For 7 films with (100) faces, we calculated the electron affinity, band gap and ionisation energy with PBE+D3(BJ), using SIESTA 5.4.2, and the results are collected in the table below. Before these calculations, the structures had been relaxed with PBE.

<table>
<tr><th>crystal</th><th>crystal structure</th><th>film</th><th>electron affinity (eV)</th><th>band gap (eV)</th><th>ionisation energy (eV)</th></tr>
<tr><td>Al3Ga2As5(100)</td><td>I-4m2</td><td>6.1 Å</td><td>4.80</td><td>0.355</td><td>5.16</td></tr>
<tr><td>CdSO4(100)</td><td>Pmn2_1</td><td>6.6 Å</td><td>4.50</td><td>2.863</td><td>7.36</td></tr>
<tr><td>ZnCd2Te3(100)</td><td>I-4m2</td><td>9.1 Å</td><td>3.63</td><td>1.623</td><td>5.25</td></tr>
<tr><td>MgZnO2(100)</td><td>Pmn2_1</td><td>6.6 Å</td><td>3.34</td><td>2.323</td><td>5.66</td></tr>
<tr><td>ZnSiN2(100)</td><td>Pna2_1</td><td>5.3 Å</td><td>3.02</td><td>2.315</td><td>5.34</td></tr>
<tr><td>Rb2S3(100)</td><td>Cmc2_1</td><td>7.6 Å</td><td>2.24</td><td>1.717</td><td>3.95</td></tr>
<tr><td>K4I2O(100)</td><td>I4/mmm</td><td>5.4 Å</td><td>1.00</td><td>1.743</td><td>2.74</td></tr>
</table>

The values of the band gap span from 0.355 eV, found for Al3Ga2As5(100), to 2.863 eV, found for CdSO4(100). The ionisation energy and the band gap largely move together, so a higher ionisation energy mostly comes with a larger band gap. An exception is Al3Ga2As5(100): its ionisation energy is higher than that of K4I2O(100) (5.16 eV against 2.74 eV), yet its band gap is smaller (0.355 eV against 1.743 eV).